Using r2SCAN+D4 in the unnamed plane-wave code, we obtained the volume per atom, minimum direct gap and density of 6 crystals of space group C2/m. The table shows them. The mean atomic mass comes from the chemical formula, not from the calculations.

\begin{tabular}{lrrrr}
\hline
crystal & volume per atom (Å³) & minimum direct gap (eV) & mean atomic mass (u) & density (g/cm³) \\
\hline
In2O3 & 12.16 & 1.366 & 55.53 & 7.6 \\
InSe & 27.25 & 1.670 & 96.90 & 5.9 \\
As2Se3 & 24.33 & 0.839 & 77.35 & 5.3 \\
InS & 23.92 & 2.042 & 73.44 & 5.1 \\
MgCdI4 & 35.85 & 3.004 & 107.39 & 5.0 \\
Li3Al2GaO6 & 8.19 & 6.488 & 20.04 & 4.1 \\
\hline
\end{tabular}

For minimum direct gap, Li3Al2GaO6 stands at the top with 6.488 eV. As2Se3 stands at the bottom with 0.839 eV. A trend links the two properties. When the minimum direct gap is larger, the density is usually lower. In2O3 and As2Se3 go against this trend. The minimum direct gap of In2O3 is larger (1.366 eV against 0.839 eV). Yet its density is higher: 7.6 g/cm³ against 5.3 g/cm³. On average, the minimum direct gap is 1.693 eV for the 3 crystals that contain indium. For the rest, it is 3.444 eV.